The table lists the work function and density of states near the Fermi level of 9 films with (11-20) faces that contain nitrogen, calculated with PBE in SIESTA. The calculations used structures that had previously been relaxed with LDA.

```
crystal,crystal structure,film,work function (eV),DOS within 0.2 eV of the Fermi level (states/eV per atom)
Nb2GaN3(11-20),–,"9 Å, Ga at the surface",4.515,0.264
WN(11-20),WC type,7.1 Å,4.172,0.576
TaNb2N3(11-20),–,"9 Å, Ta at the surface",4.052,0.546
WMoN2(11-20),P6_3/mmc,5.6 Å,3.927,0.524
TiMoN2(11-20),P-6m2,8.6 Å,3.697,0.655
NbN(11-20),–,"9 Å, Nb at the surface",3.634,0.550
HfNbN2(11-20),P-3m1,7.5 Å,3.503,0.681
ZrHfN2(11-20),P-6m2,7.8 Å,3.203,0.526
HfTiTaN3(11-20),P3m1,6.1 Å,2.926,0.530
```

Of all crystals listed, Nb2GaN3(11-20) has the largest work function (4.515 eV), while HfTiTaN3(11-20) has the smallest work function (2.926 eV). We find no clear link between the density of states near the Fermi level and the work function in this set. Separating the 3 crystals that contain hafnium from the rest gives mean work function values of 3.211 eV and 3.999 eV, respectively.